The maximum shift of a host atom, defect formation energy and outward shift of the neighbours of 9 point defects in crystals that contain carbon were calculated with MACE-MPA-0 in MACE 0.3.16, and the results are collected in the following table.

```
crystal,crystal structure,defect,max. shift of a host atom (Å),defect formation energy (eV),mean outward shift of neighbours (Å)
Hf2TaNbC4,P2/m,"Hf-on-Nb antisite, cell of 32 atoms",0.02,-0.9,0.017
Ta2WMoC4,Amm2,"C vacancy (next to 2 Mo, 3 Ta and 1 W), cell of 23 atoms",0.05,1.4,0.013
TiTa3C4,Pm-3m,"C vacancy (next to 6 Ta), cell of 31 atoms",0.06,0.6,0.056
Si14SnC,P-42m,"Si vacancy (site 2 of 5), cell of 31 atoms",0.09,2.1,0.063
Zr4Al2CO,P-3m1,"Al vacancy, cell of 31 atoms",0.09,2.1,-0.008
Si3Ge2C5,R3m,"Si vacancy (site 1 of 3), cell of 39 atoms",0.10,4.4,0.091
Hf2Ti2CN3,R-3m,"C vacancy, cell of 31 atoms",0.10,1.7,0.104
Nb10Si6C,P-31m,"Si vacancy, cell of 33 atoms",0.11,3.2,-0.006
C,I4_1/amd,"C vacancy, −1% biaxial strain in the (001) plane, cell of 31 atoms",0.16,4.5,0.155
```

Among these crystals, the C vacancy in C has the largest maximum shift of a host atom (0.16 Å) and the Hf-on-Nb antisite in Hf2TaNbC4 the smallest maximum shift of a host atom (0.02 Å). A larger maximum shift of a host atom is, for most entries, accompanied by a higher defect formation energy. Compared with the Si vacancy in Si14SnC, the C vacancy in Hf2Ti2CN3 combines a larger maximum shift of a host atom (0.10 Å versus 0.09 Å) with a lower defect formation energy (1.7 eV versus 2.1 eV), contrary to the tendency stated above. For the crystals that contain tantalum, 3 in number, the maximum shift of a host atom averages 0.04 Å. The others average 0.11 Å. The defects are neutral, and their energies refer to atoms exchanged with the pure elements.